## Ionisation energy and minimum direct gap for a set of films with (11-20) faces

Below are the calculated ionisation energy and minimum direct gap of 9 films with (11-20) faces. All values were obtained with PBEsol in CP2K. The geometries used here had been relaxed with PBE.

| crystal | crystal structure | film | ionisation energy (eV) | minimum direct gap (eV) |
|---|---|---|---|---|
| PbAs2O6(11-20) | P-31m | 5.0 Å | 6.811 | 3.4 |
| MgSiO3(11-20) | R3c | 4.9 Å | 6.431 | 3.1 |
| MgZnSe2(11-20) | P3m1 | 6.2 Å | 5.958 | 2.4 |
| InBP2(11-20) | P3m1 | 7.3 Å | 4.977 | 1.0 |
| LaLuO3(11-20) | P3m1 | 3.8 Å | 4.499 | 3.0 |
| Ga2InBiAs2(11-20) | P3m1 | 8.6 Å | 4.445 | 0.5 |
| ScAlGaN3(11-20) | P3m1 | 6.1 Å | 4.439 | 0.8 |
| SrSnSe2(11-20) | R-3m | 8.8 Å | 4.112 | 1.5 |
| La2AgIrSb2(11-20) | R3m | 7.1 Å | 3.711 | 0.5 |

In most cases, a larger minimum direct gap goes with a higher ionisation energy. The tendency does not hold for SrSnSe2(11-20) and Ga2InBiAs2(11-20). Although SrSnSe2(11-20) has the larger minimum direct gap, 1.5 eV compared with 0.5 eV, its ionisation energy of 4.112 eV is lower than the 4.445 eV of Ga2InBiAs2(11-20). The mean minimum direct gap is 3.2 eV among the 3 crystals that contain oxygen and 1.1 eV among the others.